Point defects in crystals that contain oxygen: calculated change in volume per atom and distance to the site's neighbours

Table 1 gives calculated values of change in volume per atom and distance to the site's neighbours for 15 point defects in crystals that contain oxygen. The calculations used SevenNet-0 and were run in SevenNet.

| crystal | crystal structure | defect | change in volume (%) | mean distance to neighbours (Å) |
|---|---|---|---|---|
| Zn5CdO6 | P3m1 | S-doped, cell of 48 atoms | 2.1 | 2.26 |
| SrSnO3 | Imma | N-doped, cell of 40 atoms | 0.5 | 2.14 |
| La2AlGaO6 | R-3 | Zn-doped, cell of 40 atoms | 1.4 | 2.09 |
| CaCuO2 | P4/mmm | Sr-doped, cell of 32 atoms | 1.7 | 2.60 |
| NbFeO4 | I-4m2 | Sn-doped, cell of 48 atoms | 1.2 | 2.10 |
| ZrHfSi2O8 | I-4m2 | 12.5% N | 1.7 | 1.72 |
| YTaO4 | P2_1 | Hf-doped, cell of 24 atoms | −1.9 | 2.18 |
| HfO2 | P2_1/c | P-doped, cell of 24 atoms | 2.1 | 2.49 |
| Sr2TiSnO6 | I4/m | Ca-doped, cell of 40 atoms | −0.7 | 2.82 |
| Al2GaInO6 | R3 | Sn-doped, cell of 40 atoms | 3.2 | 2.09 |
| Si2N2O | Cmc2_1 | In-doped, cell of 40 atoms | 3.3 | 2.06 |
| BaSrTi2O6 | R3m | P-doped, cell of 30 atoms | 5.8 | 2.37 |
| Nb4O5 | P4_2/nmc | 5% N | 0.1 | 2.15 |
| MgZnO2 | Cm | 25% Fe | 0.9 | 2.04 |
| YScTa2O8 | P2 | Mo-doped, cell of 24 atoms | −0.3 | 2.02 |

The change in volume per atom varies without a clear dependence on the distance to the site's neighbours. With 2.06 Å and 2.02 Å, the distances to the site's neighbours of In-doped Si2N2O and Mo-doped YScTa2O8 are close. Their changes in volume per atom of 3.3 % and −0.3 % are not. Of the crystals listed, P-doped BaSrTi2O6 has the largest change in volume per atom, at 5.8 %. The smallest change in volume per atom belongs to Hf-doped YTaO4, at −1.9 %.